I calculated outward shift of the neighbours and defect formation energy for 16 point defects in crystals that contain oxygen with SevenNet-l3i5, using SevenNet 0.13.0. The results are collected in the table below.

```
crystal     crystal structure                                                                                      defect  mean outward shift of neighbours (Å)  defect formation energy (eV)
Zn2SiO4                 I-42d                                                                Si vacancy, cell of 27 atoms                                  0.14                          14.2
TaAlO4                   C2/m                                                                Al vacancy, cell of 35 atoms                                  0.15                          12.0
La5YO9                   P3m1                                                  La vacancy (site 5 of 5), cell of 44 atoms                                  0.34                          11.4
ZrSO                   P4/nmm                                                                Zr vacancy, cell of 23 atoms                                  0.22                           8.7
Ba3Ti2TaO9             P4/mmm                                                                Ti vacancy, cell of 29 atoms                                  0.17                           8.6
BaSrHfTiO6              F-43m                                                                Ba vacancy, cell of 39 atoms                                  0.06                           8.0
Mg3ZnO4                  Cmmm  O vacancy (next to 4 Mg and 2 Zn), −1% biaxial strain in the (001) plane, cell of 31 atoms                                 −0.06                           5.6
AlGa2InO6                  Cm                                         O vacancy (next to 1 Al and 2 Ga), cell of 29 atoms                                 −0.03                           5.1
Mg2Zn3CdO6                 Cm                                                   O vacancy (site 6 of 6), cell of 23 atoms                                 −0.02                           4.6
MgZn4O5                   R3m                                                   O vacancy (site 3 of 5), cell of 29 atoms                                 −0.15                           4.5
K3TaNb2O9                Amm2                                                   K vacancy (site 2 of 2), cell of 29 atoms                                  0.02                           4.0
AlInCu2O4               P-3m1                                                  O vacancy (next to 1 Cu), cell of 31 atoms                                 −0.32                           3.8
Ti2N2O                 Cmc2_1                                                                 N vacancy, cell of 29 atoms                                 −0.05                           3.7
SnSiO4                   P2_1                                                   O vacancy (site 3 of 4), cell of 23 atoms                                  0.03                           3.4
Ti3AlO6                    R3                                                  Ti vacancy (site 3 of 3), cell of 39 atoms                                  0.12                           1.8
AlIn3O6                    R3                                           Al-on-In antisite (site 1 of 3), cell of 40 atoms                                 −0.18                          −2.7
```

In most cases I see a higher defect formation energy go along with a larger outward shift of the neighbours. The Ti vacancy in Ti3AlO6 and the O vacancy in Mg3ZnO4 are an exception. The Ti vacancy in Ti3AlO6 has the larger outward shift of the neighbours (0.12 Å against −0.06 Å). Yet its defect formation energy is lower, at 1.8 eV against 5.6 eV. I separated the 3 crystals that contain indium from the rest. Their mean defect formation energy is 2.1 eV, that of the rest 7.0 eV. All defects are taken as neutral. Their energies refer to atoms exchanged with the pure elements.